### Formation energy, density and volume per atom of crystals that contain selenium

For 20 crystals that contain selenium, the formation energy, density and volume per atom were calculated with PW91 using SIESTA 5.4.2. The values are given below. No calculation is needed for the mean atomic mass, which is fixed by the formula of each crystal.

```
crystal	structure	formation energy (eV/atom)	mean atomic mass (u)	density (g/cm³)	volume per atom (Å³)
AuBiTeSe	R3m	-0.06	153.1	9.4	27.02
Pb6Se5S	C2/m	-0.64	139.2	7.7	29.97
Pb6SeS5	P-6m2	-0.61	123.5	6.1	33.84
Hg6SeS5	P3m1	-0.44	120.2	7.5	26.71
CdHgSeS	R3m	-0.53	106.0	6.4	27.62
Cd3TeSeS	P3m1	-0.55	96.0	5.2	30.57
In2CdSe4	Aem2	-0.59	94.0	5.2	29.76
Cd6Se5S	C2/m	-0.54	91.8	6.6	23.15
GeSb2Se4	I-4m2	-0.18	90.3	5.5	27.26
Sn8Se5S3	C2/m	-0.50	90.0	5.5	27.28
Cd2SeS	P3m1	-0.66	84.0	5.1	27.37
In2SeN	R-3m	-0.01	80.7	7.0	19.14
Sr2TiNbSe6	P4/mmm	-1.30	79.0	5.0	26.44
Cd6SeS5	P3m1	-0.72	76.1	4.8	26.23
Ge8Se5S3	C2/m	-0.28	67.0	5.0	22.42
Li2Sb2Se3S	Pm	-0.66	65.8	4.5	24.24
Be2HgSeS2	Imm2	-0.67	60.3	5.3	18.73
LiSbSeS	Pm	-0.68	59.9	4.2	23.64
Mg5Zn3Se8	R3m	-0.95	59.3	4.8	20.66
Li2Sb2SeS3	Pm	-0.69	54.1	3.9	22.93
```

On the whole, density increases along with formation energy: where the formation energy is higher, the density is usually higher too. A counterexample is given by Ge8Se5S3 and Pb6Se5S. Although Ge8Se5S3 has the higher formation energy (-0.28 eV/atom against -0.64 eV/atom), a lower density is obtained for it (5.0 g/cm³ against 7.7 g/cm³). The highest formation energy in the table is found for In2SeN (-0.01 eV/atom), and the lowest formation energy for Sr2TiNbSe6 (-1.30 eV/atom).

Calculations of this kind do not show whether all of these crystals can actually be made, and some of them exist only on paper.